### Calculated values of minimum direct gap and formation energy across crystals that contain arsenic

What follows is a table of minimum direct gap and formation energy for 8 crystals that contain arsenic, computed with CP2K at the PBE level. The mean atomic mass listed here follows from the formula and is therefore independent of the calculations.

| crystal | mean atomic mass (u) | minimum direct gap (eV) | formation energy (eV/atom) |
|---|---|---|---|
| Li3ScMo2As2O14 (P-1) | 28.7 | 2.8 | −1.920 |
| BiAsO4 (I4_1/a) | 58.0 | 2.7 | −1.153 |
| Al2AsP (Pmn2_1) | 40.0 | 1.5 | −0.587 |
| Sr2TlAsI2 (P-6m2) | 118.1 | 0.6 | −1.162 |
| K2PdAs2 (Cmcm) | 66.9 | 0.6 | −0.510 |
| AlGa2As3 (P3m1) | 65.2 | 0.5 | −0.394 |
| Al3As2N (I-4m2) | 40.8 | 0.2 | −0.499 |
| Ga4SbAs2P (I-42m) | 72.7 | 0.2 | −0.318 |

In general, the formation energy runs against the minimum direct gap: where the minimum direct gap is larger, the formation energy is usually lower. Set against Sr2TlAsI2, Al2AsP breaks the pattern: with 1.5 eV its minimum direct gap is larger than the 0.6 eV of Sr2TlAsI2, but with −0.587 eV/atom its formation energy is higher than the −1.162 eV/atom of Sr2TlAsI2.